We run VASP with PBEsol on 19 crystals that contain mercury and report their calculated formation energy, density and mean nearest-neighbour distance in the table.

```
crystal	formation energy (eV/atom)	density (g/cm³)	mean nearest-neighbour distance (Å)
Cs2HgPbBr6 (P4/mmm)	-1.27	5.13	3.02
ZnHgS2 (P-6m2)	-0.28	6.11	2.41
Cu2HgGeS4 (P1)	-0.25	5.53	2.27
Cd3HgTeS3 (Cm)	-0.43	5.83	2.56
Hg4Pd5 (I4/mmm)	-0.15	14.49	2.76
Hg4Te2SeS (Aem2)	-0.15	7.90	2.65
ZnHg2N2 (I4/mmm)	0.85	10.73	2.09
CdHgS2 (Cm)	-0.39	6.22	2.53
HgS (NiAs type)	0.03	9.22	2.76
EuAg3Hg2 (Cmmm)	-0.22	11.09	2.89
MgZn3Hg2Se6 (P1)	-0.59	6.06	2.49
HgSnSe (P4/nmm)	-0.29	8.48	2.89
ZnCd2Hg2Te5 (Imm2)	-0.28	6.68	2.76
ZnHgSe2 (P3m1)	-0.40	6.88	2.50
MgZnHg2Se4 (Pmm2)	-0.55	6.31	2.56
Zn3CdHg4Te8 (Cm)	-0.24	6.91	2.72
HgO (zinc blende)	-0.23	10.14	2.26
Zn2Hg3Te4Se (R3m)	-0.23	7.14	2.68
CaHgAs (P-62m)	-0.67	7.41	2.94
```

A higher formation energy tends to go with a higher density in this set. One exception involves Cu2HgGeS4 and CaHgAs. The formation energy of Cu2HgGeS4 is higher (-0.25 eV/atom against -0.67 eV/atom), but its density is lower (5.53 g/cm³ against 7.41 g/cm³). The table places ZnHg2N2 at the top in formation energy, with 0.85 eV/atom, and Cs2HgPbBr6 at the bottom, with -1.27 eV/atom.